We take 7 oxygen interstitials and compare their gap between filled and empty levels and maximum shift of a host atom, calculated with PBE using GPAW.

| crystal | crystal structure | defect | gap between filled and empty levels (eV) | max. shift of a host atom (Å) |
|---|---|---|---|---|
| Si | I4_1/amd | O interstitial, +1% biaxial strain in the (001) plane, cell of 33 atoms | 0.553 | 0.416 |
| SiGe2 | Pm | O interstitial, cell of 25 atoms | 0.291 | 0.455 |
| Ge3N4 | P31c | O interstitial, cell of 29 atoms | 1.423 | 0.469 |
| Ba2TiSnO6 | Fm-3m | O interstitial, cell of 31 atoms | 2.731 | 0.546 |
| SiGe3O8 | Cmmm | O interstitial, cell of 25 atoms | 1.827 | 0.685 |
| AlIn3O6 | R3 | O interstitial, cell of 41 atoms | 1.233 | 0.853 |
| SiO2 | I-4 | O interstitial, cell of 37 atoms | 4.492 | 1.074 |

Crystals with a larger gap between filled and empty levels tend to have a larger maximum shift of a host atom as well, though not in every case. Take the O interstitial in Ba2TiSnO6 and the O interstitial in AlIn3O6: the gap between filled and empty levels is larger for the O interstitial in Ba2TiSnO6 (2.731 eV against 1.233 eV), but the maximum shift of a host atom is smaller (0.546 Å against 0.853 Å). The 4 crystals that contain oxygen have a mean gap between filled and empty levels of 2.571 eV. For the others it is 0.756 eV.